Calculated density, mean nearest-neighbour distance and net spin moment per atom for crystals of three elements

I ran PBE+D3(BJ) calculations in GPAW 26.7.0 for 11 crystals of three elements, and the table collects the resulting density, mean nearest-neighbour distance and net spin moment per atom.

```
crystal  structure  density (g/cm³)  mean nearest-neighbour distance (Å)  net moment per atom (μB)
CrSiTe3        R-3              5.9                                 2.52                       0.6
FeSbS4       P-6m2              4.5                                 2.48                       0.3
VSnTe4        P3m1              6.8                                 2.83                       0.2
VReSe4       P-6m2              8.1                                 2.49                       0.1
VMoS4        P-6m2              4.5                                 2.37                       0.1
TiIrBr6         C2              5.7                                 2.51                       0.1
VSnS4         P2/m              4.2                                 2.41                       0.1
MoAsF        P-6m2              6.8                                 2.45                       0.1
Ti3VS8        P2/m              3.6                                 2.39                       0.1
VBiSe4        P2/m              6.9                                 2.56                       0.1
VMo3S8       P-6m2              4.8                                 2.39                       0.1
```

In most cases, a crystal whose mean nearest-neighbour distance is larger also has a density that is higher. VSnTe4 and VReSe4 are a case where the trend breaks. Although VSnTe4 has the larger mean nearest-neighbour distance, at 2.83 Å versus 2.49 Å, its density is lower, at 6.8 g/cm³ versus 8.1 g/cm³.

Likewise, TiIrBr6 has a larger mean nearest-neighbour distance than MoAsF (2.51 Å and 2.45 Å), while the density of TiIrBr6, 5.7 g/cm³, is lower than the 6.8 g/cm³ found for MoAsF. Compare FeSbS4 with VReSe4: the mean nearest-neighbour distance is 2.48 Å versus 2.49 Å, nearly equal, but the density is 4.5 g/cm³ versus 8.1 g/cm³. Of all the entries, VSnTe4 comes out with the largest mean nearest-neighbour distance (2.83 Å) and VMoS4 with the smallest (2.37 Å).